The mean nearest-neighbour distance and formation energy of crystals that contain bismuth

None of the numbers in this table were measured. They are the mean nearest-neighbour distance and formation energy of 8 crystals that contain bismuth, computed with PBE in VASP. The mean atomic mass in the table is not a result of the calculations. It follows directly from the chemical formula.

| crystal | structure | mean nearest-neighbour distance (Å) | mean atomic mass (u) | formation energy (eV/atom) |
|---|---|---|---|---|
| ScBiO3 | R3c | 2.1201 | 60 | −2.3689 |
| Ba2ScBiO6 | P4/mmm | 2.2719 | 62 | −2.3590 |
| Ca8BiSb3O2 | Amm2 | 2.7107 | 66 | −1.6050 |
| In3Ge2BiS8 | C222 | 2.6273 | 68 | −0.2885 |
| AuSn2BiO6 | Pmm2 | 2.0983 | 74 | −1.0294 |
| Fe2BiP | P-6m2 | 2.4145 | 88 | 0.0668 |
| Al3BiSb2 | I-4m2 | 2.7185 | 89 | −0.0800 |
| ZnSiBi2 | P3m1 | 2.7144 | 128 | 0.2732 |

As a rule of thumb, the mean atomic mass follows the formation energy here. A crystal whose formation energy is higher mostly has a mean atomic mass that is higher. The tendency does not hold everywhere. Compared with AuSn2BiO6, In3Ge2BiS8 has a higher formation energy (−0.2885 eV/atom against −1.0294 eV/atom) but a lower mean atomic mass (68 u against 74 u). If we separate the 4 crystals that contain oxygen from the rest, the mean formation energy comes to −1.8406 eV/atom for that group and −0.0071 eV/atom for the others.

A calculation of this sort does not reveal whether all of these crystals can be synthesised. Several may exist only on paper.